## Data for films that contain arsenic: ionisation energy, mean nearest-neighbour distance and minimum direct gap

Values of ionisation energy, mean nearest-neighbour distance and minimum direct gap are given for 14 films that contain arsenic. They were obtained from r2SCAN calculations run in VASP.

```json
[
  {"crystal": "Sr3As4(010)", "crystal structure": "Fdd2", "film": "4.4 Å", "ionisation energy (eV)": 3.5, "mean nearest-neighbour distance (Å)": 2.77, "minimum direct gap (eV)": 1.375},
  {"crystal": "In3SbAsP(010)", "crystal structure": "Imm2", "film": "6.6 Å", "ionisation energy (eV)": 4.9, "mean nearest-neighbour distance (Å)": 2.64, "minimum direct gap (eV)": 0.892},
  {"crystal": "GaIn3Sb2As2(010)", "crystal structure": "Cm", "film": "8.8 Å", "ionisation energy (eV)": 5.0, "mean nearest-neighbour distance (Å)": 2.59, "minimum direct gap (eV)": 1.063},
  {"crystal": "GaIn4As5(11-20)", "crystal structure": "R3m", "film": "6.4 Å", "ionisation energy (eV)": 5.2, "mean nearest-neighbour distance (Å)": 2.58, "minimum direct gap (eV)": 1.018},
  {"crystal": "AlGa2Sb2As(11-20)", "crystal structure": "P3m1", "film": "6.4 Å", "ionisation energy (eV)": 5.1, "mean nearest-neighbour distance (Å)": 2.55, "minimum direct gap (eV)": 0.615},
  {"crystal": "Al2InSbAs2(100)", "crystal structure": "Imm2", "film": "6.3 Å", "ionisation energy (eV)": 5.2, "mean nearest-neighbour distance (Å)": 2.52, "minimum direct gap (eV)": 0.728},
  {"crystal": "Ga2SbAs(11-20)", "crystal structure": "P3m1", "film": "6.2 Å", "ionisation energy (eV)": 5.2, "mean nearest-neighbour distance (Å)": 2.49, "minimum direct gap (eV)": 1.182},
  {"crystal": "Al2GaSbAs2(100)", "crystal structure": "I-4m2", "film": "8.4 Å", "ionisation energy (eV)": 5.1, "mean nearest-neighbour distance (Å)": 2.48, "minimum direct gap (eV)": 1.326},
  {"crystal": "Al2InAs3(11-20)", "crystal structure": "P3m1", "film": "6.2 Å", "ionisation energy (eV)": 5.5, "mean nearest-neighbour distance (Å)": 2.47, "minimum direct gap (eV)": 0.853},
  {"crystal": "Al2GaAs3(11-20)", "crystal structure": "P3m1", "film": "6.0 Å", "ionisation energy (eV)": 5.5, "mean nearest-neighbour distance (Å)": 2.44, "minimum direct gap (eV)": 0.802},
  {"crystal": "Al4GaAs5(010)", "crystal structure": "Cm", "film": "8.0 Å", "ionisation energy (eV)": 5.6, "mean nearest-neighbour distance (Å)": 2.43, "minimum direct gap (eV)": 1.759},
  {"crystal": "Al3AsPN(11-20)", "crystal structure": "P3m1", "film": "3.7 Å", "ionisation energy (eV)": 5.8, "mean nearest-neighbour distance (Å)": 2.08, "minimum direct gap (eV)": 2.090},
  {"crystal": "BAs(110)", "crystal structure": "zinc blende", "film": "6.8 Å", "ionisation energy (eV)": 5.5, "mean nearest-neighbour distance (Å)": 2.02, "minimum direct gap (eV)": 1.869},
  {"crystal": "B3AsP2(11-20)", "crystal structure": "P3m1", "film": "8.1 Å", "ionisation energy (eV)": 5.7, "mean nearest-neighbour distance (Å)": 1.94, "minimum direct gap (eV)": 1.028}
]
```

Al3AsPN(11-20) has the highest ionisation energy in the table, 5.8 eV. The lowest is that of Sr3As4(010), 3.5 eV. A higher ionisation energy mostly goes with a smaller mean nearest-neighbour distance in these crystals. A deviation: GaIn4As5(11-20) has ionisation energy 5.2 eV and mean nearest-neighbour distance 2.58 Å, while Al2GaSbAs2(100) has ionisation energy 5.1 eV and mean nearest-neighbour distance 2.48 Å. Although the ionisation energy of GaIn4As5(11-20) is higher, its mean nearest-neighbour distance is larger. The tendency also fails for Al4GaAs5(010) relative to BAs(110). With a higher ionisation energy (5.6 eV against 5.5 eV), Al4GaAs5(010) has a mean nearest-neighbour distance of 2.43 Å, which is larger than the 2.02 Å of BAs(110).